For 10 point defects in crystals that contain magnesium, we calculated the change in volume per atom and density of states near the Fermi level. The calculations used PBE and were carried out in VASP.

| crystal | crystal structure | defect | change in volume (%) | DOS within 0.4 eV of the Fermi level (states/eV per atom) |
|---|---|---|---|---|
| MgSnN2 | P-6m2 | S-doped, cell of 32 atoms | 4.812 | 0.049 |
| Mg4CdAg5 | P4/mmm | 25% In | 2.734 | 0.267 |
| MgGa2P2 | P6_3/mmc | 12.5% Y | 1.277 | 0.097 |
| Ca2Mg3Si | R-3m | Ga-doped, cell of 24 atoms | 1.126 | 0.627 |
| Y2MgGe2 | P4/mbm | Ca-doped, cell of 30 atoms | 0.619 | 0.346 |
| MgCu4Sn | F-43m | Sb-doped, cell of 24 atoms | 0.445 | 0.184 |
| LiMg2Pt | R-3m | 25% Pd, +2% biaxial strain in the (111) plane | 0.330 | 0.369 |
| MgAl | R-3m | Ge-doped, cell of 32 atoms | 0.032 | 0.434 |
| CaMg4Hf | P-6m2 | 25% Y | −0.875 | 1.008 |
| Mg5In2 | C2/m | 25% Ga | −2.876 | 0.375 |

S-doped MgSnN2 has the largest change in volume per atom in the table. The smallest belongs to Mg5In2 with 25% Ga. There is a clear tendency here. The density of states near the Fermi level is usually lower when the change in volume per atom is larger. Ga-doped Ca2Mg3Si and LiMg2Pt with 25% Pd break the pattern. The change in volume per atom of Ga-doped Ca2Mg3Si, 1.126 %, is larger than the 0.330 % of LiMg2Pt with 25% Pd. Even so, its density of states near the Fermi level is higher: 0.627 states/eV per atom against 0.369 states/eV per atom.